Below are electron affinity, minimum direct gap and ionisation energy of 17 films with (110) faces. All values were calculated in VASP with revTPSS. The structures used here were relaxed with PBE in advance.

| crystal | crystal structure | film | electron affinity (eV) | minimum direct gap (eV) | ionisation energy (eV) |
|---|---|---|---|---|---|
| SiGeO4(110) | C222_1 | 15.2 Å | 4.161 | 4.2 | 8.311 |
| MgCO3(110) | Pnma | 9.4 Å | 2.467 | 4.1 | 6.598 |
| BaSrCl2F2(110) | Imma | 6.5 Å | 1.204 | 5.4 | 6.581 |
| BN(110) | zinc blende | 6.4 Å | 4.275 | 2.6 | 6.559 |
| MgSnP2(110) | I-42d | 4.2 Å | 4.091 | 1.7 | 5.749 |
| LiInTe2(110) | I-42d | 13.8 Å | 3.894 | 1.8 | 5.694 |
| InN(110) | zinc blende | 3.6 Å | 4.222 | 1.2 | 5.432 |
| AlAs(110) | zinc blende | 22.3 Å | 4.404 | 1.6 | 5.415 |
| InP(110) | zinc blende | 6.3 Å | 4.530 | 1.2 | 5.205 |
| SiGe(110) | zinc blende | 4.0 Å, H-capped | 2.903 | 2.2 | 5.104 |
| PbSe(110) | rock salt | 4.4 Å | 3.128 | 1.9 | 4.831 |
| YSc2AlN4(110) | – | 10 Å, Al at the surface | 4.170 | 0.4 | 4.606 |
| TiPtSi(110) | half-Heusler | 10.4 Å | 3.985 | 0.2 | 4.161 |
| YSc2InN4(110) | – | 10 Å, In at the surface | 3.694 | 0.6 | 4.098 |
| HfC(110) | zinc blende | 3.6 Å | 2.980 | 0.9 | 3.711 |
| YSc2In2N5(110) | I4mm | 4.7 Å | 3.440 | 0.3 | 3.699 |
| YScInN3(110) | I4mm | 9.5 Å | 2.901 | 0.8 | 3.681 |

BaSrCl2F2(110) has the largest minimum direct gap (5.4 eV), TiPtSi(110) the smallest minimum direct gap (0.2 eV). Where the minimum direct gap is larger, the ionisation energy is mostly higher as well. The trend does not hold for PbSe(110) and InN(110). PbSe(110) has the larger minimum direct gap, 1.9 eV against 1.2 eV, but its ionisation energy is lower, 4.831 eV against 5.432 eV. The tendency fails for YScInN3(110) and TiPtSi(110) too: although the minimum direct gap of YScInN3(110) (0.8 eV) is larger than that of TiPtSi(110) (0.2 eV), its ionisation energy (3.681 eV) is lower than that of TiPtSi(110) (4.161 eV). The mean minimum direct gap is 0.5 eV among the 4 crystals that contain yttrium and 2.2 eV among the others.